Below are 18 point defects in crystals that contain aluminium. Their distance to the site's neighbours, density of states near the Fermi level and change in volume per atom come from calculations with r2SCAN, run in GPAW.

| crystal | crystal structure | defect | mean distance to neighbours (Å) | DOS within 0.4 eV of the Fermi level (states/eV per atom) | change in volume (%) |
|---|---|---|---|---|---|
| NaAlSi | P4/nmm | 25% Mg | 3.2564 | 0.198 | −3.6 |
| LiAl2Pd | Heusler | Ag-doped, cell of 32 atoms | 2.6755 | 0.204 | 1.1 |
| Al3Ir | P6_3/mmc | 16.7% Ga | 2.7625 | 0.214 | 0.3 |
| BaAl4 | I4/mmm | 20% K | 3.5589 | 0.238 | −0.7 |
| HfAl3 | I4/mmm | Ga-doped, cell of 32 atoms | 2.8895 | 0.247 | 0.0 |
| Ta3AlC2 | P6_3/mmc | 25% Cd | 3.0791 | 0.264 | 1.6 |
| YAl2Ge2 | P-3m1 | Si-doped, cell of 30 atoms | 2.4994 | 0.298 | −0.3 |
| Ti3Nb3Al2C4 | P3m1 | 16.7% Sc | 2.1993 | 0.302 | 1.8 |
| Al2NiPt | Pmn2_1 | 25% Ga | 2.7406 | 0.316 | 4.0 |
| TiNbAlC | P-6m2 | 25% N | 2.1366 | 0.355 | −1.0 |
| Al5Cu | P-3m1 | Au-doped, cell of 24 atoms | 2.7479 | 0.377 | 1.7 |
| Nb2AlC | P6_3/mmc | 25% Cd | 3.0972 | 0.397 | 2.5 |
| Nb2AlMo2C3 | P6_3/mmc | 25% W | 2.0836 | 0.441 | 0.0 |
| BaAlSi | P-6m2 | 12.5% Ga | 2.5063 | 0.470 | 1.0 |
| HfAl | P4/mmm | 25% Nb | 2.9482 | 0.578 | −2.9 |
| HfAl2 | cubic Laves | 25% Au | 2.6225 | 0.585 | 0.9 |
| AlPtMo6 | Pm-3 | Au-doped, cell of 32 atoms | 2.8120 | 0.631 | 0.4 |
| ZrAlCu | Imma | 25% Hf | 3.0508 | 0.894 | −0.6 |

The distance to the site's neighbours and the density of states near the Fermi level show no clear relation in this table. Of all the crystals here, ZrAlCu with 25% Hf has the highest density of states near the Fermi level, with 0.894 states/eV per atom. The lowest density of states near the Fermi level is found for NaAlSi with 25% Mg, with 0.198 states/eV per atom.